# Calculated band gap, formation energy and birefringence for crystals of space group I4mm

For 11 crystals of space group I4mm, the band gap, formation energy and birefringence were calculated with PBEsol using VASP, and the results are collected in the table below.

```
crystal       band gap (eV)  formation energy (eV/atom)  birefringence, extraordinary less ordinary index
KNa2AgO2               1.78                     −1.0225                                             0.104
K4Li4SeS3              2.97                     −1.2444                                            −0.038
Cs2TeICl5              2.09                     −1.3149                                             0.112
Cs3RbI2Br2             3.63                     −1.7709                                            −0.007
Cs2NaLaBr5Cl           4.26                     −2.0168                                            −0.013
ZrTiGe2O6              1.48                     −2.2978                                            −0.046
HfTiGe2O6              1.49                     −2.3343                                            −0.087
ZrTiPb2O6              2.15                     −2.4858                                            −0.061
HfTiPb2O6              2.19                     −2.5278                                            −0.053
ZrHfPb2O6              2.15                     −2.6076                                            −0.075
BaTi2PbO6              1.91                     −2.8169                                            −0.127
```

- Crystals with a higher formation energy tend, on the whole, to have a higher birefringence as well.
- An exception is K4Li4SeS3 compared with Cs3RbI2Br2: although the formation energy of K4Li4SeS3 is higher (−1.2444 eV/atom against −1.7709 eV/atom), its birefringence is lower (-0.038 against -0.007).
- Averaged over the 5 crystals that contain titanium, the birefringence is -0.075. For the remaining crystals the average is 0.014.